## Volume per atom and density of crystals that contain phosphorus

The table below collects the volume per atom and density for 8 crystals that contain phosphorus, computed with PBE+D4 in VASP 6.6.1. As for the mean atomic mass, that's read straight off the formula rather than computed.

| crystal | structure | volume per atom (Å³) | mean atomic mass (u) | density (g/cm³) |
|---|---|---|---|---|
| Ca3AsP | Pm-3m | 29.64 | 45.2 | 2.5 |
| InP | zinc blende | 25.55 | 72.9 | 4.7 |
| AlP | zinc blende | 20.23 | 29.0 | 2.4 |
| GaP | zinc blende | 20.05 | 50.3 | 4.2 |
| EuZn2P2 | P-3m1 | 19.04 | 68.9 | 6.0 |
| CaMn2P2 | P-3m1 | 16.34 | 42.4 | 4.3 |
| NbP | I4_1md | 15.64 | 61.9 | 6.6 |
| YNi2P2 | I4/mmm | 13.72 | 53.6 | 6.5 |

Nothing in the table has a volume per atom above that of Ca3AsP, 29.64 Å³, or below that of YNi2P2, 13.72 Å³. Most of the time, the crystal with the higher density is the one with the smaller volume per atom. Take InP and GaP, though. The density of InP is higher, 4.7 g/cm³ to 4.2 g/cm³, but its volume per atom, at 25.55 Å³, is larger than the 20.05 Å³ of GaP. Look at the mean atomic masses, 72.9 u for InP and 50.3 u for GaP. Density is that mass over the volume per atom, so the heavier atoms of InP outweigh its larger volume per atom and make it the denser crystal. Look at this series, where one element moves down its group and nothing else changes: AlP 20.23 Å³, GaP 20.05 Å³, InP 25.55 Å³. The volume per atom goes up at some steps and down at others.